# Crystals that contain selenium: density and mean nearest-neighbour distance

The table below lists the density and mean nearest-neighbour distance of 17 crystals that contain selenium. All values were calculated with PET-MAD-S 1.6 in UPET 0.3.1. Not all of these crystals are necessarily possible to make. Calculations of this kind cannot show this, and some crystals exist only on paper.

| crystal | structure | density (g/cm³) | mean nearest-neighbour distance (Å) |
|---|---|---|---|
| Zn4TeSe3 | Pmm2 | 5.39 | 2.480 |
| PdSe2 | Pbca | 7.14 | 2.461 |
| InCuSeS | P-4 | 5.26 | 2.391 |
| MgCd4Se5 | I-4m2 | 5.10 | 2.630 |
| Cd4Se3S | Cm | 5.34 | 2.603 |
| Cd6Te5Se | Cm | 5.64 | 2.766 |
| ZnSe | P4_2/mnm | 5.02 | 2.431 |
| Mg3Cd5SeS7 | R3m | 3.93 | 2.501 |
| CaSe | P6_3/mmc | 3.09 | 2.897 |
| ZnPb3Se4 | R-3m | 7.84 | 2.945 |
| Cd4Te3Se | P-4m2 | 5.63 | 2.779 |
| Mg5HgTe4Se2 | P3m1 | 4.36 | 2.693 |
| Au2SnSe3 | Imm2 | 7.70 | 2.531 |
| SnPbSeS | P4/mmm | 6.66 | 2.997 |
| Zn7HgSe4S4 | Pm | 5.22 | 2.383 |
| Mg2ZnCdSe4 | Pm | 4.33 | 2.526 |
| Hf3SnSe8 | C2/m | 7.01 | 2.628 |

No clear trend connects the mean nearest-neighbour distance with the density here. The density ranges from 3.09 g/cm³ for CaSe to 7.84 g/cm³ for ZnPb3Se4. The mean nearest-neighbour distance hardly separates MgCd4Se5 (2.630 Å) from Hf3SnSe8 (2.628 Å). The density does, with 5.10 g/cm³ against 7.01 g/cm³. The 3 crystals that contain tin have a mean density of 7.12 g/cm³. For the others, the mean is 5.23 g/cm³.